The values below are calculated, not measured. They give the maximum zone-centre phonon frequency without LO shift and longitudinal speed of sound of 9 crystals of four elements, from PBEsol runs in VASP.

| crystal | max. phonon at Γ, no LO shift (cm⁻¹) | longitudinal speed of sound (km/s) |
|---|---|---|
| NiPdSiGe (Pmm2) | 293.9 | 5.188 |
| ScAl2GaN4 (P3m1) | 769.7 | 8.303 |
| BaCaTi2O6 (P4/mmm) | 771.8 | 7.907 |
| GaIn3As3P (R3m) | 311.0 | 4.319 |
| Zr2HfCN2 (P-3m1) | 599.3 | 7.294 |
| Be3HgSe2S2 (Pmm2) | 592.8 | 5.036 |
| NaSr2AuO4 (P4/mmm) | 652.4 | 4.925 |
| Ga2InSbAs2 (Imm2) | 255.3 | 4.238 |
| SrTi2PbO6 (Fm-3m) | 813.3 | 6.991 |

The longitudinal speed of sound and the maximum zone-centre phonon frequency without LO shift tend to rise together. A higher longitudinal speed of sound usually comes with a higher maximum zone-centre phonon frequency without LO shift. NaSr2AuO4 and NiPdSiGe are a counterexample. With 5.188 km/s against 4.925 km/s, NiPdSiGe has the higher longitudinal speed of sound. But its maximum zone-centre phonon frequency without LO shift is lower: 293.9 cm⁻¹, against 652.4 cm⁻¹ for NaSr2AuO4. The maximum zone-centre phonon frequency without LO shift ranges from 255.3 cm⁻¹ for Ga2InSbAs2 to 813.3 cm⁻¹ for SrTi2PbO6. Group the crystals that contain oxygen. There are 3 of them, with a mean maximum zone-centre phonon frequency without LO shift of 745.8 cm⁻¹. The others average 470.3 cm⁻¹.